## Table of band gap, effective hole mass, effective electron mass and volume per atom for crystals that contain zinc

For 8 crystals that contain zinc we computed the band gap, effective hole mass, effective electron mass and volume per atom with r2SCAN in VASP 6.6.1, and the results are collected in the table.

| crystal | structure | band gap (eV) | hole mass (mₑ) | electron mass (mₑ) | volume per atom (Å³) |
|---|---|---|---|---|---|
| RbZn2BO3F2 | R32 | 4.01 | 2.0 | 0.5 | 16.060 |
| CaZn3F8 | Pm-3m | 4.56 | 2.1 | 0.5 | 11.116 |
| Mg2ZnO3 | P-6m2 | 2.47 | 1.9 | 0.3 | 11.081 |
| ZnO | P4_2/mnm | 1.20 | 0.5 | 0.2 | 12.423 |
| MgZnSe2 | I-42d | 2.59 | 0.4 | 0.2 | 24.438 |
| Zn2CdSe3 | P3m1 | 1.31 | 0.4 | 0.1 | 24.703 |
| ZnCd3Te3Se | Amm2 | 1.08 | 0.2 | 0.1 | 31.890 |
| Zn2HgSe2S | Imm2 | 0.85 | 0.2 | 0.1 | 23.738 |

The volume per atom spans the range from 11.081 Å³ for Mg2ZnO3 to 31.890 Å³ for ZnCd3Te3Se. The effective hole mass and the volume per atom broadly run against each other here. Where the effective hole mass is larger, the volume per atom is mostly smaller. Compare Zn2CdSe3 with Zn2HgSe2S. Although Zn2CdSe3 has a larger effective hole mass (0.4 mₑ versus 0.2 mₑ), its volume per atom is larger (24.703 Å³ versus 23.738 Å³). If we split the table into the 4 crystals that contain selenium and the rest, the mean volume per atom comes out at 26.192 Å³ and 12.670 Å³ respectively.